### Crystals of space group Fmm2 and their calculated bulk modulus, volume per atom and estimated Vickers hardness

Calculations with UPET at the PET-OMat-S level supply the bulk modulus, volume per atom and estimated Vickers hardness of the 14 crystals of space group Fmm2 assembled in the table. Only the mean atomic mass is independent of the calculations, being determined by the formula alone.

| crystal | bulk modulus (GPa) | mean atomic mass (u) | volume per atom (Å³) | estimated Vickers hardness (GPa) |
|---|---|---|---|---|
| Al2In2Sb3As | 45.8 | 90.5 | 31.4 | 3.71 |
| Al2Ga2Sb3As | 49.8 | 79.2 | 28.4 | 4.64 |
| Al2In2SbAs3 | 52.3 | 78.8 | 28.0 | 4.33 |
| AlGa3Sb2As2 | 52.3 | 78.7 | 26.9 | 5.01 |
| Al3GaSb2As2 | 55.4 | 68.0 | 26.8 | 4.93 |
| Al2GaIn5Sb2P6 | 57.9 | 70.4 | 26.3 | 4.50 |
| Al4Sb2AsP | 59.6 | 57.2 | 25.9 | 5.23 |
| Al2Ga5InSb2P6 | 64.4 | 59.2 | 23.6 | 5.73 |
| Al2Ga2As3P | 67.0 | 56.1 | 22.9 | 6.22 |
| Ga2B2Sb3P | 72.6 | 69.7 | 21.5 | 6.29 |
| GaIn3As2N2 | 76.2 | 74.0 | 20.8 | 5.01 |
| Al3BAs2P2 | 87.5 | 37.9 | 19.5 | 8.31 |
| AlB3As2P2 | 118.4 | 33.9 | 15.0 | 13.28 |
| SiGe4Sn3C8 | 149.3 | 48.2 | 13.4 | 17.74 |

On the whole, the bulk modulus and the volume per atom move in opposite directions: where the bulk modulus is higher, the volume per atom is usually smaller.